### Calculated gap between filled and empty levels and maximum atomic spin moment of iron-doped crystals

This table holds calculated gap between filled and empty levels and maximum atomic spin moment for 11 iron-doped crystals. The calculations used PBE and were run in CP2K. Before these calculations, all structures had been relaxed with PBEsol.

```
crystal    crystal structure                                                                 defect  gap between filled and empty levels (eV)  max. spin moment of an atom (μB)
LaAlO3                  R-3c                                             Fe-doped, cell of 40 atoms                                       1.0                              4.11
ScAlN2                    Cm  Fe-doped, +1.5% biaxial strain in the (10-10) plane, cell of 36 atoms                                       1.3                              3.83
BaZrO3      cubic perovskite                                             Fe-doped, cell of 40 atoms                                       0.0                              3.48
SrTiO3      cubic perovskite                                             Fe-doped, cell of 40 atoms                                       0.0                              3.24
SiGeO4                C222_1                                             Fe-doped, cell of 24 atoms                                       1.0                              3.20
LuNbSi2O8              I-4m2                                             Fe-doped, cell of 36 atoms                                       0.0                              3.16
LaNbSi2O8              I-4m2                                             Fe-doped, cell of 48 atoms                                       0.0                              3.14
HfSiO4                  P2_1                                             Fe-doped, cell of 24 atoms                                       1.2                              3.09
MgGeN2                  P3m1     Fe-doped, +2% biaxial strain in the (0001) plane, cell of 36 atoms                                       0.3                              3.08
BaHfSO2                 P4mm                                             Fe-doped, cell of 40 atoms                                       0.6                              3.06
GeO2                P4_2/mnm                                             Fe-doped, cell of 24 atoms                                       0.7                              1.69
```

No clear link between the gap between filled and empty levels and the maximum atomic spin moment is seen here. Averaged over the 3 crystals that contain germanium, the maximum atomic spin moment is 2.66 μB. Over the remaining crystals it is 3.39 μB.